## Mean nearest-neighbour distance and density for a set of crystals that contain gold

Each of the 9 crystals that contain gold below was calculated with r2SCAN in VASP, and the table gives the resulting mean nearest-neighbour distance and density.

```
crystal             mean nearest-neighbour distance (Å)  density (g/cm³)
LaAuO3 (R-3c)                                    2.1953              9.2
InAuS2 (R-3m)                                    2.3678              6.5
AgAuPd2 (Heusler)                                2.7642             13.2
Ni2AuBi (F-43m)                                  2.7772             13.2
InAu4Sb (R3)                                     2.8320             13.9
BaAu2S2 (I4/mmm)                                 2.8333              8.8
Au3Rh (Cu3Au type)                               2.8623             17.4
RbSrAu10 (P6/mmm)                                2.8986             13.7
In2Au9Sn (P-3m1)                                 2.9447             15.7
```

No crystal here has a density above that of Au3Rh, which is 17.4 g/cm³, and none has one below that of InAuS2, which is 6.5 g/cm³. On the whole, the density rises with the mean nearest-neighbour distance: where the mean nearest-neighbour distance is larger, the density tends to be higher too. This does not hold for BaAu2S2 against AgAuPd2. With 2.8333 Å its mean nearest-neighbour distance is larger than the 2.7642 Å of AgAuPd2, but its density is lower: 8.8 g/cm³ compared with 13.2 g/cm³.